This table gives the change in volume per atom and density of states near the Fermi level for 10 point defects in crystals that contain tin. The values come from calculations with PBE+D3(BJ), done in the unnamed code.

\begin{tabular}{lrrrr}
\hline
crystal & crystal structure & defect & change in volume (\%) & DOS within 0.4 eV of the Fermi level (states/eV per atom) \\
\hline
Sn2PbO3 & P2\_1/m & Bi-doped, cell of 24 atoms & -2.022 & 0.1 \\
SnO & P4/nmm & 6.25\% N, +1.2\% biaxial strain in the (001) plane & -0.377 & 0.1 \\
HfNbSnS6 & P3m1 & P-doped, cell of 36 atoms & -0.328 & 0.2 \\
Sn2TeSeS2 & P3m1 & P-doped, cell of 36 atoms & -0.513 & 0.3 \\
TaSnSe4 & P-3m1 & 6.25\% As & -0.567 & 0.3 \\
TaSnSe2S2 & Pm & Cl-doped, cell of 24 atoms & 1.853 & 0.3 \\
NbSnSeS3 & P3m1 & W-doped, cell of 24 atoms & 0.423 & 0.3 \\
ReSnS4 & P-6m2 & Se-doped, cell of 24 atoms & 0.813 & 0.3 \\
PtSnTe4 & P2/m & Ga-doped, cell of 24 atoms & -1.689 & 0.4 \\
ZrTi2SnTe8 & P2/m & Al-doped, cell of 48 atoms & -1.014 & 0.5 \\
\hline
\end{tabular}

The change in volume per atom of Cl-doped TaSnSe2S2 is 1.853 %, the largest in the table. The change in volume per atom of Bi-doped Sn2PbO3 is -2.022 %, the smallest. In this table, the density of states near the Fermi level and the change in volume per atom show no clear relation. The mean change in volume per atom is 0.450 % for the 5 crystals that contain sulfur. It is -1.134 % for the remaining crystals.